# Computed longitudinal speed of sound, Young's modulus and transverse speed of sound of crystals that contain arsenic

Calculated longitudinal speed of sound, Young's modulus and transverse speed of sound of 11 crystals that contain arsenic are collected in the table. All values were obtained with PBEsol in VASP.

| crystal | structure | longitudinal speed of sound (km/s) | Young's modulus (GPa) | transverse speed of sound (km/s) |
|---|---|---|---|---|
| BaMg2BiAs | C2/m | 3.859 | 68 | 2.301 |
| FeAs2 | Pnnm | 6.466 | 293 | 3.983 |
| Sc2AgAsSe2 | I-4m2 | 3.819 | 19 | 1.209 |
| Al2Ga2InAs5 | R3m | 4.927 | 94 | 2.796 |
| In4SbAs3 | P-43m | 3.866 | 63 | 2.071 |
| Ca3AsBr3 | Pm-3m | 4.429 | 60 | 2.607 |
| Al2BAs2P | I-4m2 | 6.738 | 135 | 3.858 |
| Al3AsP2 | Cc | 7.025 | 111 | 3.920 |
| Zn2Si2As3P | C2 | 5.649 | 117 | 3.246 |
| Ga2InB2As5 | I-4m2 | 5.266 | 127 | 3.040 |
| Al3AsP2 | P3m1 | 7.023 | 111 | 3.921 |

The longitudinal speed of sound mostly increases together with the transverse speed of sound. Compared with Al3AsP2 (Cc), FeAs2 has a higher transverse speed of sound (3.983 km/s against 3.920 km/s) but a lower longitudinal speed of sound (6.466 km/s against 7.025 km/s), contrary to the trend.